## Table of volume per atom and band gap: crystals that contain cadmium

VASP calculations with r2SCAN gave the volume per atom and band gap of the 9 crystals that contain cadmium set out in the table. No calculation was needed for the mean atomic mass, which is fixed by the formula.

| crystal | structure | volume per atom (Å³) | band gap (eV) | mean atomic mass (u) |
|---|---|---|---|---|
| CdRh | NiAs type | 19.986 | 0.000 | 107.66 |
| Cd3Hg2Te3Se2 | R3m | 32.839 | 0.000 | 127.92 |
| Cd3PbSe4 | Pm-3m | 24.641 | 0.000 | 107.54 |
| Nb2Cd3SbP3 | R3m | 23.529 | 0.000 | 81.97 |
| MgCdO2 | Cm | 13.904 | 1.440 | 42.18 |
| Cd2TeSe | C222 | 31.936 | 1.000 | 107.85 |
| MgZnCd2O4 | Pm | 13.975 | 0.943 | 47.31 |
| CdCu2SnSe4 | Aem2 | 24.799 | 0.000 | 84.26 |
| Cd3HgS4 | Pm-3m | 20.561 | 0.000 | 83.26 |

On the whole, crystals with a higher mean atomic mass also have a larger volume per atom. The tendency is not without exceptions. Compare CdRh and Nb2Cd3SbP3. Although CdRh has the higher mean atomic mass (107.66 u, with 81.97 u for Nb2Cd3SbP3), its volume per atom is smaller, at 19.986 Å³ against 23.529 Å³. Splitting the table, the 4 crystals that contain selenium average 28.554 Å³ in volume per atom, and the rest average 18.391 Å³. The volume per atom is largest for Cd3Hg2Te3Se2 (32.839 Å³) and smallest for MgCdO2 (13.904 Å³). CdRh and Cd2TeSe have almost the same mean atomic mass (107.66 u and 107.85 u), yet their values of volume per atom differ clearly: 19.986 Å³ against 31.936 Å³.